## A table of films that contain titanium with their work function and density of states near the Fermi level

The table below lists the work function and density of states near the Fermi level of 9 films that contain titanium, all calculated with PBEsol in Quantum ESPRESSO. Before these calculations, the structures were relaxed with a different method, PBE.

| crystal | crystal structure | film | work function (eV) | DOS within 0.2 eV of the Fermi level (states/eV per atom) |
|---|---|---|---|---|
| TiPdSi2(010) | Pmn2_1 | 11.8 Å | 4.679 | 0.6 |
| Ti2NiPt(100) | – | 9 Å, Ni at the surface | 4.104 | 1.3 |
| HfTiSi2(010) | – | 10 Å, Hf at the surface | 3.997 | 0.7 |
| TiN(110) | rock salt | 7.5 Å | 3.118 | 0.5 |
| HfTi2CN2(010) | Immm | 8.9 Å | 3.102 | 0.3 |
| TiNbC(11-20) | P3m1 | 7.7 Å | 3.349 | 0.8 |
| Ti2TeO3(100) | – | 9 Å, Te at the surface | 4.688 | 0.4 |
| HfTiC2(10-10) | R-3m | 5.5 Å | 4.012 | 0.7 |
| TiSi(100) | Pnma | 9.8 Å | 3.045 | 0.6 |

Knowing the work function of a crystal in this table tells us little about its density of states near the Fermi level. The density of states near the Fermi level is highest for Ti2NiPt(100), at 1.3 states/eV per atom, and lowest for HfTi2CN2(010), at 0.3 states/eV per atom.